# Table of calculated density and mean nearest-neighbour distance: crystals that contain titanium

This table gives calculated values, not measured ones: the density and mean nearest-neighbour distance of 11 crystals that contain titanium, obtained with r2SCAN+D3(BJ) in VASP. Whether each of these crystals can actually be made lies outside what such calculations show, and some exist only on paper.

```
crystal            density (g/cm³)  mean nearest-neighbour distance (Å)
HfTiTe2Se2 (P3m1)             6.75                               2.6762
Ti2Te5Se (Pm)                 6.50                               2.7313
ZrHfTi2Se8 (P2/m)             5.85                               2.6109
TiNbReWS8 (Pmm2)              5.79                               2.4113
Ti2Sn3Se10 (C2/m)             5.57                               2.6191
TiSe2 (Pa-3)                  5.53                               2.5762
TiSe3 (P2_1/m)                5.48                               2.4525
HfTiVTe2S4 (Cm)               5.31                               2.4790
TiMoSe2S2 (P3m1)              5.12                               2.4564
TiSeS (P6_3mc)                4.25                               2.4561
TiBr3Cl (C2)                  3.80                               2.3826
```

The table shows a tendency for the density to increase along with the mean nearest-neighbour distance. The tendency does not hold between HfTiVTe2S4 and TiNbReWS8: the mean nearest-neighbour distance is 2.4790 Å for HfTiVTe2S4 and 2.4113 Å for TiNbReWS8, but the density is 5.31 g/cm³ for HfTiVTe2S4 and 5.79 g/cm³ for TiNbReWS8, so HfTiVTe2S4 has the lower density.